Table of Debye temperature, Young's modulus, density and formation energy for crystals that contain tantalum

The table lists the Debye temperature, Young's modulus, density and formation energy of 9 crystals that contain tantalum, calculated with PET-OMAD-S in UPET 0.3.1.

| crystal | structure | elastic Debye temperature (K) | Young's modulus (GPa) | density (g/cm³) | formation energy (eV/atom) |
|---|---|---|---|---|---|
| HfTaCu2 | P-6m2 | 172.9 | 59.97 | 12.8 | 0.237 |
| TaC | zinc blende | 347.8 | 195.96 | 11.6 | -0.068 |
| HfTaN | P31m | 388.5 | 300.07 | 14.8 | -1.262 |
| Ta3Al5 | Pmmm | 409.6 | 214.05 | 8.8 | -0.244 |
| Ta2WMoP4 | Pmm2 | 440.2 | 290.92 | 10.8 | -0.809 |
| TaAlRu2 | Heusler | 456.1 | 336.16 | 11.9 | -0.707 |
| ZrHf2TaN4 | R-3m | 483.8 | 345.24 | 12.7 | -1.746 |
| Ta4NbC5 | I4/mmm | 505.7 | 390.76 | 13.3 | -0.679 |
| TaVB4 | Immm | 786.9 | 506.61 | 9.0 | -0.739 |

A higher Debye temperature tends to go with a higher Young's modulus, although not in every case. One departure from the trend concerns Ta3Al5 and HfTaN. The Debye temperature is 409.6 K for Ta3Al5 and 388.5 K for HfTaN, while the Young's modulus is 214.05 GPa and 300.07 GPa respectively, so the Young's modulus of Ta3Al5 is lower. Among the crystals listed, TaVB4 has the highest Young's modulus, at 506.61 GPa, and HfTaCu2 the lowest Young's modulus, at 59.97 GPa.